Consider 9 crystals that contain niobium. For each of them, density, mean nearest-neighbour distance, net spin moment per atom and formation energy were calculated with PBEsol, using VASP 6.6.1, and the results are collected in the table.

```
crystal,density (g/cm³),mean nearest-neighbour distance (Å),net moment per atom (μB),formation energy (eV/atom)
TiNbV2O8 (Immm),4.9,1.9458,0.25,-2.694
NbVSe2O2 (Cmmm),6.0,2.1569,0.00,-1.500
ErNbO4 (I-4m2),6.2,2.0049,0.50,-3.038
ZrHfTiNbO8 (Pmmm),6.3,2.0257,0.03,-3.184
HfNb2VO8 (P2/m),6.6,1.9898,0.22,-2.858
Ta5NbFe2S12 (P321),7.8,2.3237,0.06,-1.125
Ti2Nb2Co3Ru (Fmmm),8.4,2.6155,0.50,-0.262
NbCo6W (P-6m2),11.6,2.4517,0.00,-0.188
Hf4NbCrN6 (P-3m1),12.2,2.1852,0.15,-1.620
```

Mean nearest-neighbour distance and formation energy tend to move together here, a larger mean nearest-neighbour distance mostly coming with a higher formation energy. ZrHfTiNbO8 runs against this trend. Its mean nearest-neighbour distance is larger than that of TiNbV2O8 (2.0257 Å against 1.9458 Å), yet its formation energy is lower (-3.184 eV/atom against -2.694 eV/atom). The mean nearest-neighbour distance ranges from 1.9458 Å for TiNbV2O8 up to 2.6155 Å for Ti2Nb2Co3Ru.